The table below summarises the maximum shift of a host atom, defect formation energy and outward shift of the neighbours of 12 point defects in crystals that contain titanium. All values were obtained from MACE-MPA-0+D3(BJ) calculations performed in MACE 0.3.16.

| crystal | crystal structure | defect | max. shift of a host atom (Å) | defect formation energy (eV) | mean outward shift of neighbours (Å) |
|---|---|---|---|---|---|
| Zr2TiSnN4Cl4 | Fmm2 | Ti-on-Zr antisite, cell of 36 atoms | 0.21 | 0.6 | -0.057 |
| TiSnSeS3 | P3m1 | Se vacancy, cell of 23 atoms | 0.57 | 1.3 | -0.057 |
| ZrTiPb2O6 | Pmm2 | Zr-on-Pb antisite, cell of 30 atoms | 0.92 | -3.3 | -0.007 |
| Ti2Pt2SiGe | R3m | Ti-on-Pt antisite (next to 3 Ge, 1 Si and 4 Ti), cell of 24 atoms | 0.04 | 3.5 | -0.004 |
| ZrHf2TiO8 | I-42m | Zr-on-Hf antisite, cell of 24 atoms | 0.03 | 0.6 | 0.026 |
| BaSrHfTiO6 | F-43m | Ba vacancy, cell of 39 atoms | 0.08 | 8.1 | 0.064 |
| ZrHfTi2S8 | P2/m | Hf-on-Ti antisite (site 1 of 2), cell of 24 atoms | 0.08 | -0.9 | 0.073 |
| TiPtSn | half-Heusler | Pt-on-Ti antisite, cell of 24 atoms | 0.08 | 2.2 | 0.075 |
| Hf3TiO8 | I-42m | Hf vacancy (4-fold site), cell of 23 atoms | 0.34 | 16.6 | 0.205 |
| PbTiO3 | P4mm | O vacancy (next to 1 Ti), cell of 29 atoms | 0.24 | 5.2 | 0.238 |
| HfTi3O8 | Immm | O vacancy (site 1 of 3), cell of 35 atoms | 0.29 | 5.0 | 0.239 |
| TiO2 | P4_2/mnm | Ti vacancy, −1.2% biaxial strain in the (001) plane, cell of 23 atoms | 0.96 | 13.3 | 0.260 |

A higher defect formation energy is, for the most part, accompanied by a larger outward shift of the neighbours. The Se vacancy in TiSnSeS3 and the Hf-on-Ti antisite in ZrHfTi2S8 run counter to this tendency. The defect formation energy of the Se vacancy in TiSnSeS3 (1.3 eV) exceeds that of the Hf-on-Ti antisite in ZrHfTi2S8 (-0.9 eV), whereas the outward shift of the neighbours of the Se vacancy in TiSnSeS3 (-0.057 Å) is smaller than that of the Hf-on-Ti antisite in ZrHfTi2S8 (0.073 Å). Among the 7 crystals that contain oxygen, the mean outward shift of the neighbours is 0.146 Å. The remaining crystals have a mean of 0.006 Å. All defects are treated as neutral, and their energies refer to atoms exchanged with the pure elements.